Calculated values of minimum direct gap, effective hole mass and density are given below for 11 crystals that contain oxygen. All calculations were performed with PBE in VASP.

```
crystal     structure  minimum direct gap (eV)  hole mass (mₑ)  density (g/cm³)
Hf2Sn3O10        R-3m                    1.741             1.5            8.637
ZrTiPb2O6       Fm-3m                    2.507             0.5            7.975
LiAg3O2          Ibam                    0.765             0.6            6.922
LuYAl2O6           R3                    5.274             0.9            6.622
Zn2CdSnO4          P1                    1.141             1.5            5.953
ScTaSi2O8         I-4                    3.578             1.5            5.887
KLaZr2O6         Amm2                    3.591             1.5            5.223
ZrSiO4       P2_12_12                    3.192             1.6            4.929
TiO2             Pbca                    2.338             1.5            4.017
Si2SnCO8           P3                    2.672             2.4            2.849
CaLi2Si2O6        R-3                    3.569             3.7            2.324
```

The effective hole mass is largest for CaLi2Si2O6 and smallest for ZrTiPb2O6, with values of 3.7 mₑ and 0.5 mₑ respectively. Where the effective hole mass is larger, the density is usually lower. An exception is seen for Hf2Sn3O10 and LuYAl2O6: Hf2Sn3O10 has the larger effective hole mass of the two (1.5 mₑ against 0.9 mₑ), yet its density is higher (8.637 g/cm³ against 6.622 g/cm³).